Listed below are 7 crystals that contain cadmium. Their volume per atom, minimum direct gap and density were calculated in VASP 6.6.1 with r2SCAN.

```
crystal,volume per atom (Å³),minimum direct gap (eV),density (g/cm³)
Cd4Bi6ICl (C2),35.953,0.77,7.2
ZnCdTeSe (R3m),28.695,1.18,5.6
MgCd5S6 (P31m),24.952,1.97,4.3
CdCu2GeSe4 (I-42m),23.122,0.15,5.6
Li2CdSnS4 (I-42m),22.658,2.40,3.4
BeCd2SeS2 (Imm2),22.272,2.06,4.7
CdSnO2 (I4mm),18.001,1.13,6.1
```

Li2CdSnS4 tops the table in minimum direct gap with 2.40 eV, and CdCu2GeSe4 comes last with 0.15 eV. Density tends to fall as minimum direct gap rises in this table.

An exception is CdSnO2: its minimum direct gap is larger than that of CdCu2GeSe4 (1.13 eV against 0.15 eV), yet its density is higher (6.1 g/cm³ against 5.6 g/cm³). The 3 crystals that contain sulfur have a mean minimum direct gap of 2.14 eV, the others 0.81 eV.